Calculated formation energy and volume per atom are given for 13 crystals that contain tin, using PBEsol as implemented in the unnamed plane-wave code. The formula alone determines the mean atomic mass listed in the table. Whether each of these crystals can be synthesised is not settled by such calculations. Some of them exist only on paper.

| crystal | structure | formation energy (eV/atom) | volume per atom (Å³) | mean atomic mass (u) |
|---|---|---|---|---|
| In3CuAu2Sn6 | Cm | -0.021 | 24.7 | 126.18 |
| YAgSn | P-62m | -0.667 | 22.7 | 105.16 |
| Si3Ge5SnPb | P1 | 0.096 | 24.2 | 77.33 |
| TaSn2BiO6 | P4/mmm | -1.418 | 14.8 | 72.33 |
| SnS2 | Fd-3m | -0.445 | 23.2 | 60.94 |
| Zr2SnPbO6 | P4/mmm | -2.426 | 14.1 | 60.44 |
| Zr3Sn3P5N3 | P-6 | -0.268 | 23.1 | 59.05 |
| Sr2HfSnO6 | P4/mmm | -2.836 | 13.6 | 56.84 |
| HfSn3O8 | P2 | -2.166 | 12.0 | 55.22 |
| Al3Sn | C2/m | 0.124 | 19.3 | 49.91 |
| Cu4SnP10 | R3m | -0.155 | 17.6 | 45.51 |
| Sn3CO8 | C2 | -1.434 | 12.4 | 41.34 |
| Si9GeSnC | Cm | 0.214 | 19.3 | 38.01 |

With 24.7 Å³, the volume per atom of In3CuAu2Sn6 is the largest in the set. At the other end, HfSn3O8 has 12.0 Å³. The data show a tendency for formation energy to be higher where volume per atom is larger. This does not hold for SnS2 and Al3Sn: SnS2 has the larger volume per atom (23.2 Å³ against 19.3 Å³), but its formation energy is lower (-0.445 eV/atom against 0.124 eV/atom). Among the 5 crystals that contain oxygen, the mean volume per atom is 13.4 Å³. For all others it is 21.8 Å³.